Crystals of space group P-6: volume per atom and density

This table covers 8 crystals of space group P-6. It shows volume per atom and density. These were computed with PBE, using SIESTA. The mean atomic mass is not a calculated result. It follows from the formula.

| crystal | volume per atom (Å³) | density (g/cm³) | mean atomic mass (u) |
|---|---|---|---|
| Ta5NbC6 | 12.3 | 12.04 | 89.14 |
| Ni3Pd3Si2Ge | 13.2 | 8.72 | 69.35 |
| LaYCl6 | 25.7 | 3.55 | 55.06 |
| Ni3Pt3Si2Ge | 13.3 | 12.31 | 98.90 |
| LiMgPt4 | 15.2 | 14.75 | 135.26 |
| Ba2CuTe3 | 48.0 | 4.16 | 120.17 |
| Ba2CuS3 | 34.7 | 3.47 | 72.40 |
| CuPb2S3 | 29.8 | 5.33 | 95.69 |

Compare density and volume per atom. In most cases, the crystal with the higher density has the smaller volume per atom. The tendency does not hold for LiMgPt4 and Ta5NbC6. The density is 14.75 g/cm³ for LiMgPt4 and 12.04 g/cm³ for Ta5NbC6. The volume per atom is 15.2 Å³ for LiMgPt4 and 12.3 Å³ for Ta5NbC6, so larger for LiMgPt4. LiMgPt4 has the larger volume per atom, yet it is the denser of the two. Its atoms are simply heavier, with 135.26 u on average against 89.14 u for Ta5NbC6. Since density is mean atomic mass over volume per atom, nothing else is needed to explain it.